## Results on density of states near the Fermi level and mean nearest-neighbour distance for crystals of space group I4/mmm

The table below lists the density of states near the Fermi level and mean nearest-neighbour distance of 8 crystals of space group I4/mmm, as calculated with r2SCAN+SOC in the unnamed code.

| crystal | DOS within 0.2 eV of the Fermi level (states/eV per atom) | mean nearest-neighbour distance (Å) |
|---|---|---|
| Ge2BC2 | 0.2 | 1.647 |
| Ga2BC2 | 0.1 | 1.679 |
| Tl2BC2 | 0.3 | 1.874 |
| Ba2IrO4 | 0.4 | 2.215 |
| YCu2Si2 | 0.2 | 2.496 |
| WGe2 | 0.2 | 2.669 |
| LiPt8 | 0.9 | 2.700 |
| TiGa2 | 0.6 | 2.758 |

- Where the density of states near the Fermi level is higher, the mean nearest-neighbour distance is usually larger too.
- Tl2BC2 and YCu2Si2 form an exception: the higher density of states near the Fermi level belongs to Tl2BC2 (0.3 states/eV per atom, compared with 0.2 states/eV per atom), whereas its mean nearest-neighbour distance (1.874 Å) is smaller than that of YCu2Si2 (2.496 Å).
- Likewise, Ba2IrO4 has a higher density of states near the Fermi level than WGe2 (0.4 states/eV per atom and 0.2 states/eV per atom, respectively), while the mean nearest-neighbour distance of Ba2IrO4, 2.215 Å, is smaller than the value of 2.669 Å found for WGe2.
- The values of density of states near the Fermi level are bounded by those of LiPt8 and Ga2BC2, at 0.9 states/eV per atom and 0.1 states/eV per atom respectively.